# Tabulated net spin moments per atom of crystals of three elements

The following table contains calculated values of the net spin moments per atom for 8 crystals of three elements. The calculations were performed in Quantum ESPRESSO with AM05. The geometries were taken from an earlier relaxation with r2SCAN. The values of mean atomic mass were taken from the formulas and are not outputs of the calculations.

```
crystal             net moment per atom (μB)  mean atomic mass (u)
KCrS2 (R-3m)                           0.750                  38.8
CrSbO4 (Cmcm)                          0.497                  39.6
MnFeP (P-62m)                          1.401                  47.3
RbNiCl3 (P6_3/mmc)                     0.400                  50.1
RbCuCl3 (P6_3/mmc)                     0.188                  51.1
MnNi6Sn (P4/mmm)                       0.563                  65.7
MnCdSe2 (Cm)                           0.000                  81.3
Ni6PtSn (P4/mmm)                       0.227                  83.2
```

The data indicate that mean atomic mass and net spin moment per atom tend to move in opposite directions. A higher mean atomic mass is mostly accompanied by a smaller net spin moment per atom. The tendency is not followed by MnNi6Sn and RbNiCl3. Here MnNi6Sn has the higher mean atomic mass, 65.7 u compared with 50.1 u, while its net spin moment per atom of 0.563 μB is larger than the value of 0.400 μB for RbNiCl3. Of the crystals in the table, MnFeP has the largest net spin moment per atom, at 1.401 μB, and MnCdSe2 has the smallest, at 0.000 μB.